Below you will find 9 crystals that contain lead with their elastic constant C11, shear modulus and elastic constant C12, all of them computed with rVV10 in VASP.

| crystal | structure | C11 (GPa) | shear modulus (GPa) | C12 (GPa) |
|---|---|---|---|---|
| HfPbO3 | cubic perovskite | 326 | 88.11 | 89.68 |
| SnPbO3 | cubic perovskite | 271 | 81.84 | 89.72 |
| PbZrO3 | cubic perovskite | 300 | 78.82 | 87.33 |
| TiSnPb2O6 | P4mm | 194 | 35.28 | 101.73 |
| GePbC2 | P-6m2 | 245 | 29.44 | 113.42 |
| CdPbS2 | P4/mmm | 97 | 28.81 | 55.14 |
| PbSb2Te2S2 | R-3m | 82 | 21.61 | 23.47 |
| GePbO2 | P4/nmm | 80 | 14.23 | 79.88 |
| Pb3I5Br | P3m1 | 26 | 6.68 | 12.56 |

HfPbO3 has the highest elastic constant C11 in the table, 326 GPa, and Pb3I5Br the lowest, 26 GPa. On the whole, the elastic constant C11 tends to be higher where the shear modulus is higher. Compare SnPbO3 and PbZrO3: the shear modulus is higher for SnPbO3 (81.84 GPa, against 78.82 GPa), but the elastic constant C11 is lower (271 GPa, against 300 GPa). The 5 crystals that contain oxygen have a mean elastic constant C11 of 234 GPa, the others one of 112 GPa.